# Results: density and volume per atom of crystals of space group P1 that contain nitrogen

For 6 crystals of space group P1 that contain nitrogen, the density and volume per atom were computed with r2SCAN using VASP 6.6.1, and the results are collected in the following table. No calculation is involved in the mean atomic mass, which is determined by the formula.

| crystal | mean atomic mass (u) | density (g/cm³) | volume per atom (Å³) |
|---|---|---|---|
| AlN | 20 | 3.3 | 10 |
| Ga3AlN4 | 37 | 5.4 | 11 |
| ScAl3N4 | 23 | 3.4 | 11 |
| Al2InN3 | 35 | 4.9 | 12 |
| PbHNO4 | 41 | 5.0 | 14 |
| N | 14 | 0.8 | 29 |

The densities roughly follow the mean atomic masses, with the higher densities found mostly among the crystals of higher mean atomic mass. This does not hold for PbHNO4 compared with Ga3AlN4. With a higher mean atomic mass, 41 u versus 37 u, PbHNO4 nonetheless has a lower density, 5.0 g/cm³ versus 5.4 g/cm³. The volume per atom is 14 Å³ for PbHNO4 and 11 Å³ for Ga3AlN4. This difference accounts for the lower density of PbHNO4, even though its atoms are heavier. The lowest density was calculated for N, 0.8 g/cm³, whereas Ga3AlN4 reaches the highest density in the set, 5.4 g/cm³.